## Density, density of states near the Fermi level and mean nearest-neighbour distance of crystals of space group P3m1

Using VASP with PBE, we calculated the density, density of states near the Fermi level and mean nearest-neighbour distance for 6 crystals of space group P3m1. The table shows what came out.

\begin{tabular}{lrrr}
\hline
crystal & density (g/cm³) & DOS within 0.2 eV of the Fermi level (states/eV per atom) & mean nearest-neighbour distance (Å) \\
\hline
Li3Ag5 & 6.67 & 0.33 & 2.813 \\
Ge2SnPb3C2 & 7.93 & 0.35 & 2.526 \\
Al3CoNiIr & 8.55 & 0.55 & 2.511 \\
HfV2CN2 & 8.93 & 0.63 & 2.121 \\
Ga3InAsN3 & 5.91 & 0.12 & 2.068 \\
Nb2CO & 6.43 & 0.29 & 2.024 \\
\hline
\end{tabular}

The highest density belongs to HfV2CN2 (8.93 g/cm³). The lowest density belongs to Ga3InAsN3 (5.91 g/cm³). If we line the crystals up by density, they are also lined up by density of states near the Fermi level, with no crystal out of place.